## The effective hole mass and band gap of crystals that contain magnesium

Calculations with r2SCAN, carried out in VASP 6.6.1, give the effective hole mass and band gap of the 17 crystals that contain magnesium listed below. Unlike the other columns, the mean atomic mass is not calculated but follows directly from the formula.

| crystal | hole mass (mₑ) | band gap (eV) | mean atomic mass (u) |
|---|---|---|---|
| Mg5TeSe3S (Cm) | 0.71 | 2.176 | 52 |
| MgZn3Cd4Te5Se3 (Pm) | 0.27 | 1.153 | 97 |
| MgSc4ZnSe8 (F-43m) | 0.40 | 0.963 | 64 |
| MgO (P6_3mc) | 1.14 | 4.321 | 20 |
| Mg2Zn3HgS6 (P3m1) | 0.57 | 1.478 | 53 |
| Mg2ZnHgTe3S (Pmm2) | 0.54 | 1.028 | 91 |
| Mg3Se2S (P-3m1) | 0.46 | 2.549 | 44 |
| Rb2Mg2SbP (P4mm) | 0.58 | 1.549 | 62 |
| Li2MgSnSe2S2 (Pc) | 0.72 | 2.663 | 47 |
| MgAs2O6 (P-42_1m) | 2.35 | 0.800 | 30 |
| Mg4ScAlO7 (P6_3/mmc) | 1.37 | 4.223 | 22 |
| MgCdGePbO6 (R3) | 1.88 | 1.008 | 51 |
| CaMgS2 (P4/mmm) | 0.49 | 2.779 | 32 |
| Mg4Cd4Te5Se3 (Pm) | 0.41 | 1.644 | 89 |
| Mg2ZnCd3Te2Se4 (Cm) | 0.37 | 1.317 | 85 |
| Mg3Zn3SeO5 (R32) | 1.26 | 1.414 | 36 |
| MgZn4Te5 (R3m) | 0.27 | 1.829 | 92 |

Where the effective hole mass is larger, the mean atomic mass is mostly lower. Compared with CaMgS2, Mg5TeSe3S has the larger effective hole mass (0.71 mₑ against 0.49 mₑ). Even so, its mean atomic mass is higher: 52 u against 32 u. Taken on their own, the 5 crystals that contain oxygen give a mean effective hole mass of 1.60 mₑ, against 0.48 mₑ for the rest.